**Crystals of two elements: elastic constant C12, longitudinal speed of sound, mean nearest-neighbour distance and transverse speed of sound**

The table lists the elastic constant C12, longitudinal speed of sound, mean nearest-neighbour distance and transverse speed of sound of 9 crystals of two elements, calculated with r2SCAN+D3(BJ) in the unnamed plane-wave code.

| crystal | structure | C12 (GPa) | longitudinal speed of sound (km/s) | mean nearest-neighbour distance (Å) | transverse speed of sound (km/s) |
|---|---|---|---|---|---|
| CdTe | wurtzite | 36 | 3.23 | 2.82 | 1.526 |
| PdTe2 | CdI2 type | 50 | 3.51 | 2.71 | 1.863 |
| CdSe | wurtzite | 47 | 3.61 | 2.64 | 1.602 |
| InSb | zinc blende | 36 | 3.67 | 2.82 | 2.007 |
| CdS | wurtzite | 55 | 4.20 | 2.53 | 1.841 |
| TaP | I4_1md | 160 | 5.97 | 2.51 | 3.477 |
| GaN | wurtzite | 137 | 7.58 | 1.94 | 4.313 |
| ScN | rock salt | 110 | 10.17 | 2.24 | 6.314 |
| AlN | wurtzite | 142 | 10.89 | 1.88 | 6.350 |

Crystals with a higher elastic constant C12 tend to have a smaller mean nearest-neighbour distance. Compare TaP and GaN: elastic constant C12 160 GPa and 137 GPa, mean nearest-neighbour distance 2.51 Å and 1.94 Å. Despite the higher elastic constant C12, TaP has the larger mean nearest-neighbour distance. Within one group, the elastic constant C12 falls with each heavier member of the series CdS 55 GPa, CdSe 47 GPa, CdTe 36 GPa.